### Point defects in crystals that contain copper: change in volume per atom, distance to the site's neighbours and substitution energy

Given below are change in volume per atom, distance to the site's neighbours and substitution energy of 14 point defects in crystals that contain copper, as calculated with r2SCAN+D3(BJ) using the unnamed plane-wave code.

| crystal | crystal structure | defect | change in volume (%) | mean distance to neighbours (Å) | substitution energy (eV) |
|---|---|---|---|---|---|
| Y3ScCu4 | Im-3m | Sr-doped, cell of 32 atoms | 2.47 | 3.1814 | 0.7 |
| AlCuSe2 | I-42d | Br-doped, cell of 32 atoms | 1.52 | 3.1457 | 2.0 |
| Cu2ZnSnS4 | I-4 | I-doped, cell of 32 atoms | 3.10 | 2.8074 | 1.4 |
| CuInS2 | I-42d | Bi-doped, cell of 32 atoms | 3.91 | 2.7839 | 2.4 |
| Cd3Cu2Sn3O8 | C2 | Ag-doped, cell of 32 atoms | 0.95 | 2.7561 | 1.2 |
| Cu3PSe4 | I-42m | Sb-doped, cell of 40 atoms | 2.03 | 2.5545 | 0.0 |
| Cu2ZnSnSe4 | I-42m | Hf-doped, cell of 40 atoms | -0.28 | 2.5269 | -2.2 |
| SrCu4As2 | R-3m | Se-doped, cell of 28 atoms | 0.35 | 2.4873 | -0.1 |
| CuSbS2 | Pnma | Pt-doped, cell of 32 atoms | 1.64 | 2.4660 | 1.1 |
| GaInCuAgSe4 | I-4 | Zn-doped, cell of 32 atoms | -1.72 | 2.4590 | 0.4 |
| Ga3InCu4O8 | P2/m | Hg-doped, cell of 32 atoms | 2.47 | 2.1514 | 1.7 |
| ScGaCu2O4 | P-3m1 | Zn-doped, cell of 32 atoms | 0.82 | 2.1124 | 1.6 |
| YCuO2 | R-3m | Hf-doped, cell of 28 atoms | -1.92 | 2.1062 | 2.0 |
| CaCu2O3 | Pmmn | N-doped, cell of 48 atoms | 0.26 | 1.8258 | 4.1 |

Of all entries, N-doped CaCu2O3 has the highest substitution energy (4.1 eV) and Hf-doped Cu2ZnSnSe4 the lowest (-2.2 eV). Knowing the substitution energy of a crystal here says little about its distance to the site's neighbours. The 4 crystals that contain selenium have a mean substitution energy of 0.0 eV, the others a mean of 1.6 eV. The defects carry no charge. Atoms are exchanged with the pure elements in the energies given.